### Results for crystals of space group P4/nmm that contain silicon: density, mean nearest-neighbour distance and formation energy

In UPET 0.3.1, we ran PET-MAD-S 1.6 calculations on 11 crystals of space group P4/nmm that contain silicon. The table holds the resulting density, mean nearest-neighbour distance and formation energy. The mean atomic mass in the table is not a result of the calculations. It follows directly from the chemical formula.

```
crystal	density (g/cm³)	mean atomic mass (u)	mean nearest-neighbour distance (Å)	formation energy (eV/atom)
WSiGe	11.09	94.9	2.60	-0.079
LaPt2Si2	10.63	117.0	2.63	-1.187
WSiAs	10.39	95.6	2.56	-0.075
LaRuSi	6.89	89.4	2.65	-0.832
ZrCuSiAs	6.60	64.4	2.59	-0.676
NbSiC	6.13	44.3	1.94	-0.157
CaCd3Si	5.89	81.1	2.77	-0.132
ZrVSi	5.76	56.8	2.62	-0.811
GaCuSi	5.73	53.8	2.46	0.120
NaCdSi	3.92	54.5	2.87	0.105
Mg4SiGe	2.57	33.0	2.75	-0.282
```

- Crystals with a higher density tend to have a higher mean atomic mass as well.
- NbSiC and ZrVSi go against this tendency. The density is 6.13 g/cm³ for NbSiC and 5.76 g/cm³ for ZrVSi, so it is higher for NbSiC, but the mean atomic mass of NbSiC is lower: 44.3 u compared with 56.8 u.
- Because density equals the mean atomic mass divided by the volume per atom, ZrVSi can be less dense than NbSiC despite its heavier atoms. Its volume per atom is 16.4 Å³, against 12.0 Å³ for NbSiC.
- With 11.09 g/cm³, the density of WSiGe is the highest in this table. The density of Mg4SiGe, 2.57 g/cm³, is the lowest.